Below are 8 crystals of space group Pmm2 that contain phosphorus with their lattice parameter a and formation energy. Each value was calculated in Quantum ESPRESSO 7.5 with LDA.

| crystal | a (Å) | formation energy (eV/atom) |
|---|---|---|
| In6Sb2As3P | 4.349 | −0.136 |
| Ga3BSbP3 | 3.719 | −0.140 |
| Ga3InSbP3 | 3.973 | −0.239 |
| AlGa3SbP3 | 3.928 | −0.318 |
| Al6Sb2As3P | 4.078 | −0.351 |
| Al2In2PN3 | 3.386 | −0.634 |
| Al2B2PN3 | 2.779 | −0.845 |
| Al2Ga2PN3 | 3.304 | −0.877 |

The table shows a trend. Where the lattice parameter a is larger, the formation energy is mostly higher. The trend does not hold for Al6Sb2As3P and Ga3BSbP3. Lattice parameter a: 4.078 Å for Al6Sb2As3P, 3.719 Å for Ga3BSbP3. Formation energy: −0.351 eV/atom for Al6Sb2As3P, −0.140 eV/atom for Ga3BSbP3. So Al6Sb2As3P has the larger lattice parameter a, but its formation energy is lower. In6Sb2As3P has the largest lattice parameter a in the table, 4.349 Å. Al2B2PN3 has the smallest lattice parameter a, 2.779 Å. Of the crystals listed, 5 contain antimony. On average their lattice parameter a is 4.009 Å. The other crystals average 3.156 Å. Not all of these crystals may be possible to make. Calculations of this kind do not show this. Some exist only on paper.